Calculated distance to the site's neighbours and change in volume per atom of point defects in crystals that contain lead

The table lists the distance to the site's neighbours and change in volume per atom of 10 point defects in crystals that contain lead, calculated with PBEsol in Quantum ESPRESSO.

| crystal | crystal structure | defect | mean distance to neighbours (Å) | change in volume (%) |
|---|---|---|---|---|
| TiSnPb2O6 | P4mm | Ta-doped, cell of 40 atoms | 2.00 | 0.37 |
| SrHf2PbO6 | I-42m | Sc-doped, cell of 40 atoms | 2.09 | −0.55 |
| Ni3Pb2S2 | R-3m | 12.5% P | 2.18 | −0.98 |
| Ga2PbO4 | Ama2 | 4.17% Br | 2.51 | 5.32 |
| PbGeO3 | cubic perovskite | 25% Ga | 2.65 | 1.32 |
| PbSe | rock salt | P-doped, cell of 32 atoms | 2.92 | −1.28 |
| Li2CdPb | Heusler | In-doped, cell of 32 atoms | 2.94 | 0.61 |
| Pb4Se3S | P4/mmm | 12.5% Au | 2.96 | −1.31 |
| Zr5Pb3 | P6_3/mcm | 5% Hf | 2.98 | −0.13 |
| Sn4PbSe5 | I4/mmm | 20% Cl | 3.06 | 1.40 |

Within these crystals, the change in volume per atom gives little guide to the distance to the site's neighbours. The largest distance to the site's neighbours in the table belongs to Sn4PbSe5 with 20% Cl (3.06 Å), the smallest distance to the site's neighbours to Ta-doped TiSnPb2O6 (2.00 Å). The 4 crystals that contain oxygen have a mean distance to the site's neighbours of 2.31 Å, the others one of 2.84 Å.